# Calculated electron affinity, ionisation energy and minimum direct gap of films with (010) faces

For 13 films with (010) faces, the electron affinity, ionisation energy and minimum direct gap were calculated with LDA in GPAW. The values are given below.

```
crystal	crystal structure	film	electron affinity (eV)	ionisation energy (eV)	minimum direct gap (eV)
GaIn2AsP2(010)	Imm2	18.3 Å	4.3	5.1	0.806
Al3GaSbAs3(010)	Cm	8.1 Å	4.4	5.3	1.255
BaSnS2(010)	P2_1/c	17.8 Å	2.2	3.8	1.725
HfO2(010)	P2_1/c	10.3 Å	2.0	3.9	1.838
ZnHg2Te3(010)	–	13 Å, Te at the surface	4.4	5.1	0.621
YTaO4(010)	P2/c	16.1 Å	3.8	7.9	4.266
K2PtS2(010)	Immm	10.3 Å	4.1	4.3	0.701
GaAl3As4(010)	Cm	6.0 Å	4.7	5.6	0.939
ScInCu2O4(010)	C2/m	8.1 Å	3.8	4.7	0.839
AlIn3As4(010)	Cm	6.3 Å	4.9	5.2	0.594
ScInN2(010)	Pmmn	6.8 Å	3.0	4.4	1.905
Sb4Te3Se3(010)	Cm	6.2 Å	4.5	4.8	0.315
Si2N2O(010)	Cmc2_1	5.5 Å	4.0	6.6	2.788
```

The electron affinity and the minimum direct gap tend to move in opposite directions. Against the tendency, the minimum direct gap of YTaO4(010) is larger than that of HfO2(010) (4.266 eV against 1.838 eV), although YTaO4(010) has the larger electron affinity (3.8 eV against 2.0 eV). The minimum direct gap ranges from 0.315 eV for Sb4Te3Se3(010) to 4.266 eV for YTaO4(010). Mean minimum direct gap: 2.433 eV for the 4 crystals that contain oxygen, 0.985 eV for all others.